Calculated lattice parameter a, elastic constant C12 and density for crystals of space group P3m1 that contain nitrogen

Below are the lattice parameter a, elastic constant C12 and density of 15 crystals of space group P3m1 that contain nitrogen, all calculated with r2SCAN using the unnamed plane-wave code.

| crystal | a (Å) | C12 (GPa) | density (g/cm³) |
|---|---|---|---|
| AlIn3Sb3N | 4.29 | 51 | 5.472 |
| MgGeN2 | 3.21 | 99 | 4.350 |
| TiNb2MoN4 | 2.90 | 192 | 7.729 |
| Hf2NbC2N | 3.23 | 139 | 11.402 |
| MgSiN2 | 3.08 | 112 | 3.087 |
| Al3PN2 | 3.31 | 68 | 2.919 |
| Hf2VCN2 | 3.17 | 124 | 11.345 |
| Hf2WCN2 | 3.02 | 171 | 14.084 |
| MgHfN2 | 3.25 | 131 | 7.713 |
| TaVN | 2.99 | 127 | 11.367 |
| NbMoCN | 2.93 | 231 | 8.373 |
| GaIn5SbN5 | 3.43 | 76 | 6.569 |
| TiWN | 2.98 | 131 | 11.251 |
| B2PN | 2.89 | 104 | 3.144 |
| ScAl2InN4 | 3.31 | 113 | 4.425 |

Of the crystals in the table, NbMoCN has the highest elastic constant C12, at 231 GPa, and AlIn3Sb3N has the lowest elastic constant C12, at 51 GPa. The elastic constant C12 and the density tend to move together in this set: crystals with a higher elastic constant C12 usually have a higher density.

An exception to this is TiNb2MoN4. Its elastic constant C12 (192 GPa) is higher than that of TaVN (127 GPa), yet its density (7.729 g/cm³) is lower than the 11.367 g/cm³ of TaVN. The 3 crystals that contain niobium have a mean elastic constant C12 of 187 GPa, the others a mean of 109 GPa.